For 12 crystals that contain zirconium, mean nearest-neighbour distance and formation energy were calculated with MACE-MPA-0 using MACE and are tabulated below. The mean atomic mass requires no calculation, only the formula.

<table>
<tr><th>crystal</th><th>structure</th><th>mean nearest-neighbour distance (Å)</th><th>formation energy (eV/atom)</th><th>mean atomic mass (u)</th></tr>
<tr><td>K2ZrB2O6</td><td>R-3m</td><td>1.72</td><td>-2.75</td><td>26.1</td></tr>
<tr><td>ZrHf2SiO8</td><td>Cmmm</td><td>1.94</td><td>-3.33</td><td>50.4</td></tr>
<tr><td>Zr2TiGeO8</td><td>Pmmm</td><td>1.98</td><td>-2.93</td><td>35.9</td></tr>
<tr><td>Zr3Ti2O10</td><td>C2/m</td><td>2.05</td><td>-3.24</td><td>35.3</td></tr>
<tr><td>BaCaZrNbO6</td><td>Amm2</td><td>2.16</td><td>-3.09</td><td>45.8</td></tr>
<tr><td>ZrTa2N3</td><td>C2/m</td><td>2.19</td><td>-1.21</td><td>82.5</td></tr>
<tr><td>ZrHfMoN3</td><td>I4mm</td><td>2.21</td><td>-1.29</td><td>67.9</td></tr>
<tr><td>Zr2HfO6</td><td>P-3m1</td><td>2.21</td><td>-3.52</td><td>50.8</td></tr>
<tr><td>ZrP2</td><td>Pnma</td><td>2.58</td><td>-0.94</td><td>51.1</td></tr>
<tr><td>Zr2HfTiSe8</td><td>P-4m2</td><td>2.65</td><td>-0.96</td><td>86.7</td></tr>
<tr><td>ZrTiCu2</td><td>P4/mmm</td><td>2.69</td><td>-0.09</td><td>66.5</td></tr>
<tr><td>BaZrS3</td><td>P6_3/mmc</td><td>2.75</td><td>-1.76</td><td>64.9</td></tr>
</table>

- Mean nearest-neighbour distance and mean atomic mass tend to rise together.
- ZrP2 is an exception: its mean nearest-neighbour distance is larger than that of ZrTa2N3 (2.58 Å against 2.19 Å), yet its mean atomic mass is lower (51.1 u against 82.5 u).
- Although ZrTa2N3 and Zr2HfO6 have almost equal mean nearest-neighbour distance (2.19 Å, 2.21 Å), the mean atomic mass is 82.5 u for ZrTa2N3 and 50.8 u for Zr2HfO6.
- BaZrS3 has the largest mean nearest-neighbour distance (2.75 Å), K2ZrB2O6 the smallest mean nearest-neighbour distance (1.72 Å).